Table of lattice parameter c and minimum direct gap for crystals of space group R-3

The table covers 6 crystals of space group R-3. For each one it lists the lattice parameter c and minimum direct gap, as calculated in the unnamed code with PBEsol.

| crystal | c (Å) | minimum direct gap (eV) |
|---|---|---|
| ScInB2O6 | 15.3135 | 4.38 |
| CaCdC2O6 | 16.5104 | 4.39 |
| LuScB2O6 | 15.6387 | 4.49 |
| ScGaB2O6 | 14.7584 | 4.61 |
| CaZnC2O6 | 15.9365 | 4.99 |
| CaMgC2O6 | 15.8896 | 5.49 |

If you look for a link between minimum direct gap and lattice parameter c in these data, you will not find a clear one. Of all the crystals listed, CaCdC2O6 has the largest lattice parameter c (16.5104 Å) and ScGaB2O6 the smallest (14.7584 Å). The 3 crystals that contain calcium have a mean lattice parameter c of 16.1122 Å. For the others the mean is 15.2369 Å.